We calculate maximum gap near the Fermi level and defect formation energy for 14 point defects in crystals that contain oxygen with PBE, running Quantum ESPRESSO, and list the results below.

| crystal | crystal structure | defect | max. gap near the Fermi level (eV) | defect formation energy (eV) |
|---|---|---|---|---|
| AlInCdO4 | R3m | O vacancy (site 2 of 4), cell of 27 atoms | 0.399 | 3.962 |
| SnO2 | P4_2/mnm | Sn vacancy, cell of 23 atoms | 0.821 | 11.584 |
| GeO2 | Pa-3 | Ge vacancy, cell of 23 atoms | 0.955 | 5.014 |
| HfGeSn2O8 | Cmm2 | H interstitial, cell of 25 atoms | 1.730 | 0.979 |
| AlGaIn2O6 | R3 | Ga-on-In antisite (site 1 of 2), cell of 40 atoms | 1.806 | -0.643 |
| LaAlO3 | I4/mcm | O vacancy (site 2 of 2), cell of 39 atoms | 2.171 | 6.142 |
| TiSn3O8 | C222 | Ti-on-Sn antisite (site 1 of 2), cell of 36 atoms | 2.425 | -4.152 |
| MgZnO2 | R-3m | Li interstitial, −1.6% biaxial strain in the (0001) plane, cell of 29 atoms | 2.510 | 2.870 |
| ZrO2 | Pbcn | Zr interstitial, cell of 25 atoms | 2.745 | 3.638 |
| MgHfTa2O8 | C2 | Ta vacancy (site 1 of 2), cell of 23 atoms | 2.859 | 16.074 |
| CsInWMoO8 | P3m1 | O vacancy (site 2 of 4), cell of 35 atoms | 2.869 | 4.638 |
| AlGa3O6 | R3 | Al-on-Ga antisite (site 3 of 3), cell of 40 atoms | 3.114 | -2.865 |
| SiGeO4 | P2_1 | O vacancy (site 4 of 4), cell of 23 atoms | 3.857 | 2.987 |
| La2O3 | P-3m1 | La vacancy, +1% biaxial strain in the (0001) plane, cell of 29 atoms | 3.961 | 3.490 |

For the maximum gap near the Fermi level, the La vacancy in La2O3 leads the table with 3.961 eV, and the O vacancy in AlInCdO4 comes last with 0.399 eV. For this set, knowing the maximum gap near the Fermi level tells us little about the defect formation energy. The maximum gap near the Fermi level hardly separates the Ta vacancy in MgHfTa2O8 (2.859 eV) from the O vacancy in CsInWMoO8 (2.869 eV). The defect formation energy does, with 16.074 eV against 4.638 eV.